Computed minimum direct gaps of crystals that contain nitrogen

Listed below are the minimum direct gaps of 7 crystals that contain nitrogen. The values were calculated with GPAW at the SCAN level. Structural relaxation was performed separately, using rev-vdW-DF2, before the properties were computed. The values of the mean atomic mass are derived from the composition alone and are not results of the calculations.

```
crystal   structure  mean atomic mass (u)  minimum direct gap (eV)
Tl2NCl       Pmn2_1                   115                     0.84
In2NCl       Pmn2_1                    70                     1.20
Al2B2PN3       Pmm2                    19                     2.33
AlBN2         P-6m2                    16                     2.80
AlBN2          Cmm2                    16                     2.90
BN         P6_3/mmc                    12                     4.04
BN            P-6m2                    12                     4.96
```

In most cases, the minimum direct gap is smaller where the mean atomic mass is higher. With 4.96 eV, the minimum direct gap of BN (P-6m2) is the largest in the set. The smallest minimum direct gap, 0.84 eV, is calculated for Tl2NCl.